### Surface energy and mean nearest-neighbour distance for films with (001) faces

Below are 9 films with (001) faces with their surface energy and mean nearest-neighbour distance. All values come from MACE-MPA-0 calculations run in MACE.

| crystal | crystal structure | film | surface energy (J/m²) | mean nearest-neighbour distance (Å) |
|---|---|---|---|---|
| CrP(001) | Pnma | 8.9 Å | 1.970 | 2.312 |
| YC2(001) | I4/mmm | 12.3 Å | 1.484 | 1.676 |
| MgO(001) | Pm-3n | 6.6 Å | 2.098 | 1.932 |
| Al2O3(001) | C2/m | 10.9 Å | 1.347 | 1.781 |
| AuSb2(001) | Pa-3 | 10.0 Å | 0.349 | 2.751 |
| MoB(001) | Cmcm | 9.2 Å | 3.365 | 2.043 |
| Fe(001) | fcc | 5.2 Å | 2.263 | 2.442 |
| InN(001) | rock salt | 7.0 Å | 0.766 | 2.340 |
| Mo2C(001) | Pbcn | 7.8 Å | 3.238 | 2.060 |

The surface energy varies without a clear pattern when the crystals are ordered by mean nearest-neighbour distance. Across the table the mean nearest-neighbour distance ranges from 1.676 Å for YC2(001) to 2.751 Å for AuSb2(001).